# Calculated mean nearest-neighbour distance and density of crystals that contain boron

For 10 crystals that contain boron, we calculated the mean nearest-neighbour distance and density with PBEsol, using the unnamed code, and the results are collected in the table below. Unlike the other columns, the mean atomic mass comes from the formula rather than from the calculations.

| crystal | structure | mean atomic mass (u) | mean nearest-neighbour distance (Å) | density (g/cm³) |
|---|---|---|---|---|
| BaAl2B2O7 | R32 | 27.1 | 1.56 | 3.0 |
| LuGaB4 | Cmmm | 48.0 | 1.95 | 8.0 |
| BBiAsP | R3m | 81.4 | 2.16 | 6.5 |
| LaVBN | P4/nmm | 53.7 | 1.96 | 6.5 |
| MgAl3B8 | C2/m | 16.0 | 1.95 | 3.1 |
| Lu2AlGaB8 | Amm2 | 44.4 | 1.95 | 7.5 |
| InBP2 | R3m | 46.9 | 2.12 | 4.4 |
| Co8B3C | C2/m | 43.0 | 1.91 | 7.9 |
| NiMo3B3 | Cmcm | 54.1 | 2.08 | 8.9 |
| LaAu2B2 | I4/mmm | 110.9 | 2.27 | 11.9 |

The mean atomic mass and the density largely move together, so a higher mean atomic mass mostly comes with a higher density. An exception is BBiAsP: its mean atomic mass is higher than that of LuGaB4 (81.4 u against 48.0 u), yet its density is lower (6.5 g/cm³ against 8.0 g/cm³).

The lower density of BBiAsP compared with LuGaB4, despite its heavier atoms, follows from its volume per atom of 20.9 Å³, which exceeds the 9.9 Å³ of LuGaB4. The 3 crystals that contain aluminium have a mean density of 4.5 g/cm³, while the others average 7.7 g/cm³.